We calculated the minimum direct gaps for 14 crystals that contain tin using B3PW91 in PySCF, and the results are gathered in the table. The geometries used here come from an earlier relaxation with PBEsol, not with the method that produced the tabulated values. The mean atomic mass is not a calculated result. It follows directly from the chemical formula.

| crystal | minimum direct gap (eV) | mean atomic mass (u) |
|---|---|---|
| HfPdSn (half-Heusler) | 2.2 | 134.5 |
| ZrPdSn (half-Heusler) | 1.9 | 105.5 |
| TiPdSn (half-Heusler) | 2.2 | 91.0 |
| Si3Sn5 (P-43m) | 0.9 | 84.7 |
| SnPbO3 (cubic perovskite) | 4.0 | 74.8 |
| SiSn (wurtzite) | 1.2 | 73.4 |
| CdSnP2 (I-42d) | 1.5 | 73.3 |
| Si3Ge4Sn (P-43m) | 1.5 | 61.7 |
| Si2Sn (P-3m1) | 0.9 | 58.3 |
| Si3Ge3SnC (Cm) | 1.0 | 54.1 |
| SnO2 (rutile) | 2.7 | 50.2 |
| TiSnS4 (I-4) | 2.6 | 49.1 |
| Si7Sn (Pm) | 1.1 | 39.4 |
| TiSnO4 (Cmmm) | 3.5 | 38.4 |

The series TiPdSn 2.2 eV, ZrPdSn 1.9 eV, HfPdSn 2.2 eV replaces one element by the next one down its group each time. The minimum direct gap does not change in one direction throughout. The minimum direct gap does not appear to depend in any clear way on the mean atomic mass for these crystals. With a mean atomic mass of 74.8 u, SnPbO3 is close to SiSn at 73.4 u. Their minimum direct gaps are not close, though, at 4.0 eV and 1.2 eV. Among these crystals, 3 contain oxygen. Their mean minimum direct gap is 3.4 eV, while the rest have a mean minimum direct gap of 1.5 eV.